### Computed maximum gap near the Fermi level and maximum atomic spin moment in point defects in crystals that contain selenium

The table lists the maximum gap near the Fermi level and maximum atomic spin moment of 12 point defects in crystals that contain selenium, calculated with PBE in CP2K 2026.2. The calculations start from structures that had already been relaxed with r2SCAN.

\begin{tabular}{lrrrr}
\hline
crystal & crystal structure & defect & max. gap near the Fermi level (eV) & max. spin moment of an atom (μB) \\
\hline
Zn3TeSeS & P3m1 & Zn vacancy (next to 1 S and 3 Se), cell of 35 atoms & 0.83 & 0.0 \\
LaCuSeO & P4/nmm & Cu-on-Se antisite, cell of 32 atoms & 0.78 & 0.2 \\
TaCu3Se4 & P-43m & Ta vacancy, cell of 31 atoms & 1.11 & 0.2 \\
WSeS & – & 14.3\% Bi, sheet & 1.47 & 0.2 \\
WMoSe2S2 & – & Bi-doped, sheet, cell of 36 atoms & 1.18 & 0.3 \\
CaSeO4 & I4\_1/a & F-doped, cell of 24 atoms & 2.54 & 0.3 \\
Tl3AsSe3 & R3m & As-on-Se antisite, cell of 28 atoms & 0.37 & 0.5 \\
RbCa2AsSe & I-4m2 & P-doped, cell of 25 atoms & 0.21 & 0.8 \\
KNaSe & half-Heusler & P-doped, cell of 24 atoms & 1.20 & 0.9 \\
Na2SeO4 & Fddd & Se vacancy, cell of 27 atoms & 2.05 & 1.5 \\
Sc2MnSe4 & spinel & Sc vacancy, cell of 27 atoms & 0.36 & 4.6 \\
Cd4SeS3 & Pmm2 & Mn-doped, cell of 32 atoms & 0.76 & 4.7 \\
\hline
\end{tabular}

Among these crystals, the maximum atomic spin moment is largest for Mn-doped Cd4SeS3 and smallest for the Zn vacancy in Zn3TeSeS, at 4.7 μB and 0.0 μB respectively. In this table, the maximum gap near the Fermi level and the maximum atomic spin moment show no clear relation to each other.